### Single layers and their calculated ionisation energy, effective hole mass and electron affinity

Listed below are the ionisation energy, effective hole mass and electron affinity of 8 single layers, as calculated in GPAW with local orbitals with PBEsol.

| crystal | ionisation energy (eV) | hole mass (mₑ) | electron affinity (eV) |
|---|---|---|---|
| NbAgCl6 | 6.405 | 1.5 | 5.21 |
| Zr3Se2S4 | 5.879 | 0.2 | 5.34 |
| Hf3Se2S4 | 5.863 | 0.2 | 5.19 |
| Sb4Se5S | 5.564 | 0.7 | 4.59 |
| Bi5SbSe9 | 5.545 | 0.8 | 4.85 |
| W2MoTe6 | 4.701 | 0.5 | 3.55 |
| PbS | 4.417 | 0.2 | 2.85 |
| Sn2TeSe | 4.069 | 0.1 | 3.53 |

The largest electron affinity in the table belongs to Zr3Se2S4, at 5.34 eV, while the smallest is that of PbS, at 2.85 eV. A tendency can be observed for the electron affinity to be larger in crystals whose ionisation energy is higher, though not without exceptions.

The tendency does not hold for NbAgCl6 and Zr3Se2S4. The ionisation energy is 6.405 eV for NbAgCl6 and 5.879 eV for Zr3Se2S4, but the electron affinity of NbAgCl6, 5.21 eV, is smaller than the 5.34 eV of Zr3Se2S4. A mean electron affinity of 4.70 eV is found for the 5 crystals that contain selenium, compared with 3.87 eV for the rest of the table.